This table holds 17 crystals that contain silicon. For each one it gives the effective electron mass, mean nearest-neighbour distance and density, as calculated with TPSS in VASP 6.6.1.

```
crystal    structure  electron mass (mₑ)  mean nearest-neighbour distance (Å)  density (g/cm³)
Hf3Si3N8          R3               1.017                                 1.81            7.443
Si4GePbN8        R3m               0.323                                 1.89            6.098
HfSi4GeN8        R3m               0.327                                 1.87            5.919
SnSiO4        P2_1/c               0.281                                 1.83            5.870
SiGe2SnO8       Imm2               0.235                                 1.86            5.856
Si2GeN4          R3m               0.360                                 1.85            4.945
Si3GeO8         Cmmm               0.408                                 1.79            4.721
Zr3Si3N8          R3               1.044                                 1.81            4.696
TiSiO4          Cmmm               0.842                                 1.83            4.185
MgSiO3           R3c               0.403                                 1.82            3.927
CaSiAs2        I-42d               0.453                                 2.51            3.755
SnSiO4            Pc               0.638                                 1.74            3.600
HfSi2GeO8         P3               0.681                                 1.66            3.150
HfSiO4          Imm2               0.658                                 1.71            3.139
SnSiO4          Imm2               0.740                                 1.70            2.700
SiCO4           Imm2               0.686                                 1.44            2.287
SiO2          C222_1               0.562                                 1.62            2.069
```

The table shows a trend. When the mean nearest-neighbour distance is larger, the density is mostly higher too. Hf3Si3N8 and CaSiAs2 are a counterexample. With 2.51 Å against 1.81 Å, CaSiAs2 has the larger mean nearest-neighbour distance. But its density is lower: 3.755 g/cm³, against 7.443 g/cm³ for Hf3Si3N8.

Hf3Si3N8 and TiSiO4 are close in mean nearest-neighbour distance, with 1.81 Å and 1.83 Å. In density they are far apart, at 7.443 g/cm³ and 4.185 g/cm³. The mean nearest-neighbour distance is largest for CaSiAs2 (2.51 Å) and smallest for SiCO4 (1.44 Å).